# Computed values for crystals of four elements: density, effective hole mass and mean nearest-neighbour distance

Below are the density, effective hole mass and mean nearest-neighbour distance of 11 crystals of four elements. All values come from calculations with r2SCAN in the unnamed code.

| crystal | structure | density (g/cm³) | hole mass (mₑ) | mean nearest-neighbour distance (Å) |
|---|---|---|---|---|
| In4SiSnO10 | Amm2 | 6.04 | 2.747 | 1.966 |
| ScZrTaO6 | P4_2nm | 6.26 | 2.033 | 2.015 |
| BaCaZr2O6 | Cmmm | 5.35 | 1.263 | 2.204 |
| La3Lu3Ga2O10 | Fmm2 | 8.13 | 0.979 | 2.135 |
| YCuSO | P4/nmm | 5.50 | 0.890 | 2.307 |
| HfTiPb2N4 | Cm | 8.54 | 0.786 | 2.041 |
| MgAl2SnO6 | R32 | 5.11 | 0.754 | 1.907 |
| Mg2ZnCdS4 | Pm | 3.27 | 0.612 | 2.405 |
| Zn2SnTe2Se | Cm | 5.36 | 0.434 | 2.625 |
| Zn3CdSeS3 | Amm2 | 4.62 | 0.401 | 2.389 |
| Al4SbAs2P | Cm | 3.58 | 0.269 | 2.441 |

With 2.747 mₑ, the effective hole mass of In4SiSnO10 is the largest in the table. The effective hole mass of Al4SbAs2P, 0.269 mₑ, is the smallest. There is a general trend in the table. When the mean nearest-neighbour distance is larger, the effective hole mass is in most cases smaller. The trend does not hold for BaCaZr2O6 and MgAl2SnO6. Although BaCaZr2O6 has the larger mean nearest-neighbour distance, 2.204 Å compared with 1.907 Å, its effective hole mass of 1.263 mₑ is larger than that of MgAl2SnO6, 0.754 mₑ. The 6 crystals that contain oxygen have a mean effective hole mass of 1.444 mₑ. For the others, the mean is 0.500 mₑ.